## Calculated values of lattice parameter a and density of states near the Fermi level for crystals of space group Fm-3m that contain magnesium

For 10 crystals of space group Fm-3m that contain magnesium, the table gives the lattice parameter a and density of states near the Fermi level as we calculate them with r2SCAN, using the unnamed plane-wave code.

| crystal | a (Å) | DOS within 0.2 eV of the Fermi level (states/eV per atom) |
|---|---|---|
| YMg3 | 7.3136 | 0.43 |
| CaMg3 | 7.4634 | 0.53 |
| LaMg3 | 7.5004 | 0.46 |
| SrMg3 | 7.6837 | 0.60 |
| Sr2MgReO6 | 7.8840 | 0.32 |
| Sr2MgBiO6 | 8.1629 | 0.61 |
| Mg2Sc6O | 9.0965 | 0.94 |
| Mg2Sc6C | 9.2401 | 1.00 |
| Sr2MgReS6 | 9.5902 | 0.62 |
| Sr2MgReSe6 | 10.0731 | 0.76 |

YMg3 gives the smallest lattice parameter a we find in this table, 7.3136 Å, while Sr2MgReSe6 gives the largest lattice parameter a, 10.0731 Å. Sorting the rows by density of states near the Fermi level shows that the lattice parameter a mostly grows along with it, so a higher density of states near the Fermi level tends to mean a larger lattice parameter a. CaMg3 and Sr2MgReO6 go against this tendency: CaMg3 has the higher density of states near the Fermi level (0.53 states/eV per atom against 0.32 states/eV per atom), yet its lattice parameter a is smaller, 7.4634 Å against 7.8840 Å. Likewise, Mg2Sc6O shows the higher density of states near the Fermi level (0.94 states/eV per atom, compared with 0.62 states/eV per atom for Sr2MgReS6), while its lattice parameter a is smaller: 9.0965 Å against 9.5902 Å for Sr2MgReS6. The series Sr2MgReO6 7.8840 Å, Sr2MgReS6 9.5902 Å, Sr2MgReSe6 10.0731 Å replaces one element by the next one down the group, and each step raises the lattice parameter a. Averaged over the 3 crystals that contain rhenium, the lattice parameter a is 9.1824 Å, against 8.0658 Å for the remaining crystals.